Mean nearest-neighbour distance, density and formation energy across crystals of space group P-42m

Below are 16 crystals of space group P-42m. The mean nearest-neighbour distance, density and formation energy in the table come from MACE-MPA-0 calculations run in MACE 0.3.16. The mean atomic mass is not a calculated result. It follows directly from the chemical formula.

| crystal | mean atomic mass (u) | mean nearest-neighbour distance (Å) | density (g/cm³) | formation energy (eV/atom) |
|---|---|---|---|---|
| ScIn6BN8 | 53.55 | 1.987 | 6.28 | -0.17 |
| NaSrLaTi4PbO12 | 42.01 | 2.097 | 5.75 | -3.02 |
| Sc2CdSe4 | 74.03 | 2.612 | 4.00 | -1.20 |
| In2CdSe4 | 93.99 | 2.656 | 5.07 | -0.59 |
| Si14GePb | 42.06 | 2.398 | 3.22 | 0.10 |
| Zr2HfTiO8 | 44.73 | 2.007 | 6.64 | -3.46 |
| Zr2HfTiSe8 | 86.71 | 2.601 | 6.08 | -1.02 |
| CaZnCd2O4 | 49.28 | 2.107 | 5.13 | -1.69 |
| AlGaB2As4 | 52.25 | 2.236 | 4.68 | -0.01 |
| NaLaTi4Pb2O12 | 47.99 | 2.100 | 6.54 | -2.81 |
| Si6GeSn | 44.98 | 2.423 | 3.31 | 0.08 |
| LiInO | 45.92 | 2.000 | 4.55 | -1.07 |
| AlGaB2N4 | 21.79 | 1.707 | 4.34 | -0.79 |
| AlGa2InP4 | 50.64 | 2.420 | 3.77 | -0.41 |
| Zr3HfO8 | 48.35 | 2.074 | 6.89 | -3.54 |
| Hf2TiGeO8 | 50.46 | 1.902 | 7.99 | -3.08 |

There is a tendency for the formation energy to be lower where the density is higher. An exception to this is ScIn6BN8 compared with Sc2CdSe4. Its density is higher (6.28 g/cm³ against 4.00 g/cm³), and still its formation energy (-0.17 eV/atom) is higher than that of Sc2CdSe4 (-1.20 eV/atom). The formation energy ranges from -3.54 eV/atom for Zr3HfO8 up to 0.10 eV/atom for Si14GePb.